## Calculated Fermi velocity and density of states near the Fermi level for crystals of two elements

We look at 16 crystals of two elements. Their Fermi velocity and density of states near the Fermi level were calculated with PBEsol. The code was VASP.

| crystal | structure | mean Fermi velocity (×10⁵ m/s) | DOS within 0.2 eV of the Fermi level (states/eV per atom) |
|---|---|---|---|
| MnFe | R-3m | 3.17 | 1.599 |
| LuS | zinc blende | 6.15 | 0.475 |
| In3Cu | Cu3Au type | 12.75 | 0.445 |
| AuPd | WC type | 5.47 | 0.610 |
| CoRh3 | Cmmm | 3.09 | 1.738 |
| AlC | P6_3/mmc | 4.87 | 0.485 |
| VMn3 | Cu3Au type | 3.61 | 1.494 |
| TiNi | WC type | 2.16 | 1.369 |
| MnRu3 | R-3m | 2.70 | 1.840 |
| NiW | R-3m | 4.26 | 1.083 |
| NaAs | zinc blende | 2.64 | 2.054 |
| Pt3W | I4/mmm | 4.20 | 0.693 |
| CoNi3 | Cmmm | 2.45 | 1.374 |
| Au3Pt | I4/mmm | 8.74 | 0.337 |
| LiAg2 | P6/mmm | 11.14 | 0.282 |
| NiAs | zinc blende | 6.72 | 0.780 |

The highest density of states near the Fermi level in the table belongs to NaAs. The lowest belongs to LiAg2. There is a tendency here. A higher density of states near the Fermi level mostly means a lower Fermi velocity. CoRh3 and TiNi are one exception. The density of states near the Fermi level of CoRh3 is higher (1.738 states/eV per atom against 1.369 states/eV per atom). But its Fermi velocity is higher (3.09 ×10⁵ m/s against 2.16 ×10⁵ m/s). NiAs and AlC are another exception. The density of states near the Fermi level of NiAs is higher, 0.780 states/eV per atom against 0.485 states/eV per atom. Yet its Fermi velocity is higher: 6.72 ×10⁵ m/s against 4.87 ×10⁵ m/s. 3 crystals here contain manganese. Their mean density of states near the Fermi level is 1.644 states/eV per atom. For the others, it is 0.902 states/eV per atom.